For 12 point defects in crystals that contain molybdenum, the defect formation energy, density of states near the Fermi level and maximum shift of a host atom were calculated with r2SCAN in the unnamed plane-wave code. The values are collected in the following table.

```
crystal    crystal structure                                                                                      defect  defect formation energy (eV)  DOS within 0.4 eV of the Fermi level (states/eV per atom)  max. shift of a host atom (Å)
Sr4AlMoO8               Cmmm                                                  Sr vacancy (site 1 of 2), cell of 27 atoms                         4.467                                                       0.00                          0.194
WMoSi4                  Cmmm                                                         Si-on-Mo antisite, cell of 48 atoms                         6.292                                                       0.24                          0.045
MoC                  WC type                                                                Mo vacancy, cell of 35 atoms                         6.046                                                       0.28                          0.132
Ti2MoSi6                C222                                                                Mo vacancy, cell of 35 atoms                         4.171                                                       0.33                          0.120
TaMoN2                 P-3m1                                                            H interstitial, cell of 33 atoms                         2.042                                                       0.36                          0.184
TaW5Mo2                   Pm                                    W vacancy (next to 1 Mo, 1 Ta and 6 W), cell of 31 atoms                         4.106                                                       0.49                          0.096
Ti3Al2Mo               P-3m1                                                         Mo-on-Al antisite, cell of 54 atoms                         0.476                                                       0.52                          0.240
Ti3MoSi4                Pmmm  Mo-on-Ti antisite (site 3 of 3), −1.5% biaxial strain in the (010) plane, cell of 32 atoms                         1.269                                                       0.56                          0.160
WMo8                  I4/mmm                                   W-on-Mo antisite (next to 6 Mo and 2 W), cell of 27 atoms                         0.009                                                       0.57                          0.002
WMoN2                   P3m1                                          N vacancy (next to 3 Mo and 1 W), cell of 35 atoms                         1.359                                                       0.64                          0.128
Nb4WMo5               P4/mmm                                                  Mo vacancy (site 1 of 3), cell of 39 atoms                         3.073                                                       0.65                          0.023
V5Mo                   P-3m1                                                                Mo vacancy, cell of 35 atoms                         3.115                                                       1.38                          0.167
```

Here the maximum shift of a host atom varies without clear regard to the density of states near the Fermi level. With a density of states near the Fermi level of 0.56 states/eV per atom for the Mo-on-Ti antisite in Ti3MoSi4 and 0.57 states/eV per atom for the W-on-Mo antisite in WMo8, the two crystals are almost equal in this respect. Their maximum shift of a host atom, however, is 0.160 Å and 0.002 Å. Only neutral defects are considered, and their energies assume atoms exchanged with the pure elements.